## Calculated density and effective electron mass for crystals of space group P6_3/mmc

Here you find calculated density and effective electron mass for 10 crystals of space group P6_3/mmc. The method is r2SCAN, and the program is VASP.

| crystal | density (g/cm³) | electron mass (mₑ) |
|---|---|---|
| LiTaO2 | 9.6 | 1.6 |
| AlInCd2O5 | 6.0 | 0.2 |
| MgHCl | 1.7 | 0.4 |
| AlAuO2 | 9.6 | 0.6 |
| MgBrF | 3.0 | 0.4 |
| Cs3AuTe | 3.8 | 0.6 |
| LiGaC | 4.0 | 0.3 |
| K3Sb | 2.3 | 0.2 |
| TiO2 | 1.8 | 1.0 |
| LuAlO3 | 7.3 | 0.4 |

We find no clear link between effective electron mass and density in this data. The mean effective electron mass is 0.8 mₑ for the 5 crystals that contain oxygen. It is 0.4 mₑ for the remaining crystals.